Calculated band gap and volume per atom of crystals that contain phosphorus

Calculated values of the band gap and volume per atom are reported for 7 crystals that contain phosphorus. VASP was used throughout, with r2SCANh as the method. The values of the mean atomic mass follow from the formula of each crystal and are not computed quantities.

```
crystal	band gap (eV)	mean atomic mass (u)	volume per atom (Å³)
BP (zinc blende)	2.0	20.9	11.6
Al2PN (P3m1)	0.5	24.7	14.9
AlP (zinc blende)	2.4	29.0	20.4
Ga3As2P (I-4m2)	1.9	65.0	21.7
InP (zinc blende)	1.6	72.9	25.5
NbRuP (half-Heusler)	1.0	75.0	16.3
In2AsP (P-4m2)	1.0	83.9	26.8
```

- The volume per atom ranges from 11.6 Å³ for BP to 26.8 Å³ for In2AsP.
- A tendency for the mean atomic mass to be higher in crystals whose volume per atom is larger can be seen in the table.
- An exception is found for Ga3As2P and NbRuP. The volume per atom of Ga3As2P is larger (21.7 Å³ against 16.3 Å³), yet its mean atomic mass is lower (65.0 u against 75.0 u).